This table holds calculated bulk modulus, elastic constant C33 and volume per atom for 10 crystals of two elements. The calculations used r2SCAN+D3(BJ) as implemented in the unnamed plane-wave code.

| crystal | structure | bulk modulus (GPa) | C33 (GPa) | volume per atom (Å³) |
|---|---|---|---|---|
| CdTe | wurtzite | 42.18 | 72 | 34.638 |
| SnS2 | P4_2/nmc | 28.49 | 24 | 25.885 |
| CdS | wurtzite | 62.76 | 94 | 25.013 |
| GaSe | R3m | 31.15 | 32 | 24.535 |
| HgS | P3_221 | 22.70 | 50 | 24.065 |
| SiS2 | CdI2 type | 47.49 | 35 | 18.109 |
| Lu2O3 | R-3 | 136.26 | 178 | 14.270 |
| AlN | wurtzite | 214.24 | 387 | 10.305 |
| NiO2 | P6_3mc | 80.38 | 42 | 9.755 |
| Al2O3 | R-3 | 214.72 | 375 | 8.839 |

A higher bulk modulus mostly goes with a higher elastic constant C33 in this table. GaSe has a higher bulk modulus than HgS (31.15 GPa against 22.70 GPa). Its elastic constant C33 is nevertheless lower: 32 GPa against 50 GPa.